We calculated the densities of states near the Fermi level of 11 crystals of space group I4/mmm. The calculations used WC and were run in SIESTA 5.4.2. The crystal structures were relaxed beforehand with another method, PBE. The formula alone gives the mean atomic mass. No calculation was needed for it.

| crystal | mean atomic mass (u) | DOS within 0.2 eV of the Fermi level (states/eV per atom) |
|---|---|---|
| ScAu2 | 146.3 | 0.361 |
| MnFe3Pt4 | 125.3 | 0.901 |
| LaPt2Si2 | 117.0 | 0.591 |
| SrPd2As2 | 90.1 | 0.399 |
| MnFe3Pd4 | 81.0 | 0.893 |
| ZrGa3 | 75.1 | 0.256 |
| BaNi2P2 | 63.3 | 0.732 |
| LaRh2B2C | 63.1 | 0.379 |
| LaCo2Si2 | 62.6 | 0.803 |
| MnFe3Ni4 | 57.2 | 0.879 |
| VNi3 | 56.8 | 0.694 |

The density of states near the Fermi level is highest for MnFe3Pt4 (0.901 states/eV per atom) and lowest for ZrGa3 (0.256 states/eV per atom). No clear link between the mean atomic mass and the density of states near the Fermi level appears in these results.